## Phonon-limited resistivity at 300 K and electron mean free path at 300 K of crystals that contain germanium

For 15 crystals that contain germanium, the table gives the phonon-limited resistivity at 300 K and electron mean free path at 300 K as obtained from PBEsol calculations carried out with the unnamed code. The mean atomic mass in the table is not a result of the calculations but follows directly from the chemical formula.

| crystal | resistivity from phonons at 300 K (μΩ cm) | electron mean free path at 300 K (nm) | mean atomic mass (u) |
|---|---|---|---|
| TiTaGe2 (R-3m) | 50 | 2.69 | 94 |
| TiVSi2Ge2 (F222) | 16 | 13.36 | 50 |
| SrNiGe3 (I4mm) | 18 | 9.18 | 73 |
| VSiGe (I4mm) | 12 | 10.65 | 51 |
| MoGe (WC type) | 14 | 14.37 | 84 |
| TiTaGe2 (P4/mmm) | 45 | 2.87 | 94 |
| CaGe (Cmcm) | 33 | 8.38 | 56 |
| TiMoGe2 (P4mm) | 15 | 8.18 | 72 |
| NbGe2 (P6_222) | 53 | 4.13 | 79 |
| Ni2SiGe (Pmm2) | 10 | 13.41 | 55 |
| TiMoSi2Ge2 (F222) | 42 | 5.24 | 58 |
| ScRuGe (P-62m) | 69 | 4.21 | 73 |
| VGe2 (P6_222) | 67 | 3.19 | 65 |
| W2Si3Ge (P4mm) | 13 | 35.53 | 87 |
| Ni3Ge (P6_3/mmc) | 12 | 10.57 | 62 |

The highest phonon-limited resistivity at 300 K in the table belongs to ScRuGe (69 μΩ cm), the lowest to Ni2SiGe (10 μΩ cm). If the crystals are compared in pairs, the one with the higher phonon-limited resistivity at 300 K mostly has the shorter electron mean free path at 300 K. ScRuGe and TiTaGe2 (R-3m) go against this trend. ScRuGe has the higher phonon-limited resistivity at 300 K of the two (69 μΩ cm against 50 μΩ cm), yet its electron mean free path at 300 K, 4.21 nm, is longer than that of TiTaGe2 (R-3m), 2.69 nm. The 3 crystals that contain nickel have a mean phonon-limited resistivity at 300 K of 13 μΩ cm, compared with 36 μΩ cm for the rest.